### Point defects in crystals that contain cadmium: calculated distance to the site's neighbours, maximum gap near the Fermi level and change in volume per atom

Listed below are 19 point defects in crystals that contain cadmium with their distance to the site's neighbours, maximum gap near the Fermi level and change in volume per atom, all calculated with r2SCAN in VASP.

```json
[
  {"crystal": "CdPbTeS", "crystal structure": "R3m", "defect": "Bi-doped, cell of 28 atoms", "mean distance to neighbours (Å)": 3.05, "max. gap near the Fermi level (eV)": 0.6, "change in volume (%)": 0.30},
  {"crystal": "CsCdBr3", "crystal structure": "P6_3/mmc", "defect": "Sb-doped, cell of 30 atoms", "mean distance to neighbours (Å)": 3.00, "max. gap near the Fermi level (eV)": 2.8, "change in volume (%)": 2.49},
  {"crystal": "MgCd2Te2Se", "crystal structure": "P3m1", "defect": "Br-doped, cell of 24 atoms", "mean distance to neighbours (Å)": 2.91, "max. gap near the Fermi level (eV)": 0.9, "change in volume (%)": 2.72},
  {"crystal": "ZnCdTe2", "crystal structure": "R3m", "defect": "25% I", "mean distance to neighbours (Å)": 2.89, "max. gap near the Fermi level (eV)": 0.8, "change in volume (%)": 7.12},
  {"crystal": "Ga4CdSb4Se", "crystal structure": "R3m", "defect": "Bi-doped, cell of 40 atoms", "mean distance to neighbours (Å)": 2.76, "max. gap near the Fermi level (eV)": 0.3, "change in volume (%)": 1.14},
  {"crystal": "Zn4Cd2Te3S3", "crystal structure": "Cm", "defect": "Hg-doped, cell of 36 atoms", "mean distance to neighbours (Å)": 2.67, "max. gap near the Fermi level (eV)": 0.9, "change in volume (%)": 0.08},
  {"crystal": "MgZnCd2S4", "crystal structure": "Pm", "defect": "12.5% Cl", "mean distance to neighbours (Å)": 2.64, "max. gap near the Fermi level (eV)": 1.8, "change in volume (%)": 2.14},
  {"crystal": "Zn2Cd4Se5S", "crystal structure": "P3m1", "defect": "Au-doped, cell of 36 atoms", "mean distance to neighbours (Å)": 2.61, "max. gap near the Fermi level (eV)": 0.8, "change in volume (%)": 0.49},
  {"crystal": "Cr2CdSe4", "crystal structure": "spinel", "defect": "Ti-doped, cell of 28 atoms", "mean distance to neighbours (Å)": 2.61, "max. gap near the Fermi level (eV)": 0.4, "change in volume (%)": 0.88},
  {"crystal": "CdGeP2", "crystal structure": "I-42d", "defect": "12.5% In", "mean distance to neighbours (Å)": 2.57, "max. gap near the Fermi level (eV)": 1.0, "change in volume (%)": 0.96},
  {"crystal": "CdCu2SiS4", "crystal structure": "Pmn2_1", "defect": "Ag-doped, cell of 32 atoms", "mean distance to neighbours (Å)": 2.54, "max. gap near the Fermi level (eV)": 1.6, "change in volume (%)": -0.40},
  {"crystal": "Zn3Cd3SeS5", "crystal structure": "Cm", "defect": "Li-doped, cell of 24 atoms", "mean distance to neighbours (Å)": 2.47, "max. gap near the Fermi level (eV)": 1.8, "change in volume (%)": -0.38},
  {"crystal": "CdSe", "crystal structure": "wurtzite", "defect": "Re-doped, cell of 36 atoms", "mean distance to neighbours (Å)": 2.42, "max. gap near the Fermi level (eV)": 1.2, "change in volume (%)": -0.53},
  {"crystal": "Cd4Hg2SeS5", "crystal structure": "P3m1", "defect": "Al-doped, cell of 36 atoms", "mean distance to neighbours (Å)": 2.37, "max. gap near the Fermi level (eV)": 0.8, "change in volume (%)": -0.49},
  {"crystal": "CdHgS2", "crystal structure": "P-4m2", "defect": "Zn-doped, cell of 32 atoms", "mean distance to neighbours (Å)": 2.36, "max. gap near the Fermi level (eV)": 0.6, "change in volume (%)": -1.72},
  {"crystal": "MgZnCdO3", "crystal structure": "Cm", "defect": "16.7% Ag", "mean distance to neighbours (Å)": 2.19, "max. gap near the Fermi level (eV)": 0.6, "change in volume (%)": -0.53},
  {"crystal": "Mg3CdF8", "crystal structure": "C2/m", "defect": "12.5% O", "mean distance to neighbours (Å)": 2.09, "max. gap near the Fermi level (eV)": 2.9, "change in volume (%)": 1.09},
  {"crystal": "In2CdO4", "crystal structure": "spinel", "defect": "Ga-doped, cell of 56 atoms", "mean distance to neighbours (Å)": 2.04, "max. gap near the Fermi level (eV)": 1.5, "change in volume (%)": -1.22},
  {"crystal": "CsCdF3", "crystal structure": "cubic perovskite", "defect": "Al-doped, cell of 35 atoms", "mean distance to neighbours (Å)": 1.85, "max. gap near the Fermi level (eV)": 4.0, "change in volume (%)": -1.50}
]
```

At 7.12 %, the change in volume per atom of ZnCdTe2 with 25% I is the largest listed. Zn-doped CdHgS2 sits at the other end with -1.72 %. Change in volume per atom and distance to the site's neighbours tend to rise together here: where the change in volume per atom is larger, the distance to the site's neighbours is usually larger too. Consider MgZnCd2S4 with 12.5% Cl and Bi-doped CdPbTeS. Although the change in volume per atom of MgZnCd2S4 with 12.5% Cl is larger (2.14 % against 0.30 %), its distance to the site's neighbours is smaller: 2.64 Å against 3.05 Å.